**Band gaps: results for crystals of space group P4_2/mnm that contain oxygen**

For 8 crystals of space group P4_2/mnm that contain oxygen, band gaps were calculated with LAK using VASP. The results are listed below. Crystal structures were relaxed beforehand with PBEsol. The mean atomic mass column is derived from the formula and was not calculated.

```
crystal  mean atomic mass (u)  band gap (eV)
WO2                      71.9            0.0
HfO2                     70.2            4.7
CdO                      64.2            0.3
MoO2                     42.6            0.0
ZrO2                     41.1            4.2
ZnO                      40.7            1.4
VO2                      27.6            0.0
TiO2                     26.6            2.4
```

Band gap increases steadily down the group: TiO2 2.4 eV, ZrO2 4.2 eV, HfO2 4.7 eV. Knowing mean atomic mass gives no clear indication of band gap for these crystals. ZrO2 and ZnO have nearly the same mean atomic mass, 41.1 u and 40.7 u, but clearly different band gap: 4.2 eV against 1.4 eV.